In this exercise we look at 6 crystals that contain iodine. Their maximum atomic spin moments were calculated with r2SCAN+rVV10, using VASP 6.6.1, and are listed in the table. Before these calculations, the structures had been relaxed with another method, PBE+D3(BJ). The mean atomic mass follows from the chemical formula alone and did not need any calculation.

```
crystal	max. spin moment of an atom (μB)	mean atomic mass (u)
Ti2I3Cl3 (Pm)	0.0	72.85
NiICl (R3m)	1.4	73.68
VSbI4Cl4 (Pmmm)	1.2	82.21
VSbAs2I2 (P-6m2)	1.2	96.06
CrI2 (Cmc2_1)	3.8	101.93
TiVI6 (P-31m)	2.4	107.53
```

Of all the crystals listed, CrI2 has the largest maximum atomic spin moment (3.8 μB) and Ti2I3Cl3 the smallest (0.0 μB). A larger maximum atomic spin moment mostly goes with a higher mean atomic mass in this table. The tendency does not hold for NiICl and VSbAs2I2: NiICl has the larger maximum atomic spin moment, 1.4 μB against 1.2 μB, but a lower mean atomic mass, 73.68 u against 96.06 u. For the 3 crystals that contain chlorine, the maximum atomic spin moment averages 0.9 μB. The other crystals average 2.5 μB.